**Table of maximum gap near the Fermi level, maximum shift of a host atom and outward shift of the neighbours for gallium vacancies in crystals that contain arsenic**

For 8 gallium vacancies in crystals that contain arsenic, I calculated the maximum gap near the Fermi level, maximum shift of a host atom and outward shift of the neighbours with PBE in GPAW, and the results are in the table below.

```
crystal     crystal structure                                                               defect  max. gap near the Fermi level (eV)  max. shift of a host atom (Å)  mean outward shift of neighbours (Å)
AlGa2As2P                  Pm                           Ga vacancy (site 2 of 4), cell of 23 atoms                                0.70                          0.186                                 -0.14
AlGa7As8                   Cm                           Ga vacancy (site 1 of 5), cell of 31 atoms                                0.24                          0.234                                 -0.18
AlGa2As3                 Imm2                                         Ga vacancy, cell of 29 atoms                                0.67                          0.256                                 -0.21
Ga3AlAs4                 P3m1                           Ga vacancy (site 1 of 3), cell of 31 atoms                                0.31                          0.257                                 -0.19
AlGa4As5                   Cm                           Ga vacancy (site 4 of 4), cell of 29 atoms                                0.49                          0.258                                 -0.22
GaAlAs2                    C2                           Ga vacancy (site 2 of 2), cell of 35 atoms                                0.87                          0.273                                 -0.24
GaAs                    I-4m2  Ga vacancy, −2% biaxial strain in the (001) plane, cell of 31 atoms                                0.21                          0.305                                 -0.29
AlGa2SbAs2                 Cm                           Ga vacancy (site 3 of 4), cell of 23 atoms                                0.22                          0.574                                 -0.22
```

Looking at maximum shift of a host atom, the Ga vacancy in AlGa2SbAs2 comes out highest at 0.574 Å and the Ga vacancy in AlGa2As2P lowest at 0.186 Å. On the whole, the maximum shift of a host atom falls as the outward shift of the neighbours rises in this table. The Ga vacancy in AlGa2SbAs2 doesn't follow this. Its outward shift of the neighbours is larger than that of the Ga vacancy in GaAlAs2 (-0.22 Å against -0.24 Å), yet its maximum shift of a host atom, 0.574 Å, is larger than the 0.273 Å of the Ga vacancy in GaAlAs2.